Crystals that contain barium: calculated Debye temperature and Young's modulus

The table below contains 13 crystals that contain barium, together with their Debye temperature and Young's modulus as calculated in LAMMPS with rigid-ion Morse. The mean atomic mass is not a result of the calculations, but follows directly from the formula.

```
crystal,elastic Debye temperature (K),Young's modulus (GPa),mean atomic mass (u)
Ba2CaTi3O9 (Cmmm),581,226.0,40
BaSr2Zr3O9 (P4/mmm),579,256.4,49
BaSrZrSnO6 (Pmmm),535,239.8,53
Ba3Zr2SnO9 (P4/mmm),533,253.2,57
BaSr3Sn4O12 (Im-3m),518,228.4,53
Ba2ZrSnO6 (Fm-3m),516,242.0,58
Ba2CaSn3O9 (P-3m1),512,226.8,54
Ba3ZrSn2O9 (Cmmm),510,240.5,59
Ba3SrSn4O12 (Im-3m),498,229.1,58
BaGe2O5 (P-1),456,154.2,45
Ba6SiGeO10 (I-42m),317,89.2,60
Ba4CaO5 (I4/m),295,83.7,67
Ba4Si3GeO12 (P1),274,51.0,45
```

Among these crystals, the Young's modulus of BaSr2Zr3O9 is the highest, at 256.4 GPa. That of Ba4Si3GeO12 is the lowest, at 51.0 GPa. The Debye temperature broadly follows the Young's modulus: where the Young's modulus is higher, the Debye temperature is mostly higher too.

One exception concerns Ba2ZrSnO6 and Ba2CaTi3O9. The Young's modulus is higher for Ba2ZrSnO6 (242.0 GPa) than for Ba2CaTi3O9 (226.0 GPa), while the Debye temperature of Ba2ZrSnO6, at 516 K, is lower than that of Ba2CaTi3O9, at 581 K. The 3 crystals that contain germanium have a mean Young's modulus of 98.1 GPa, while the others have a mean of 222.6 GPa.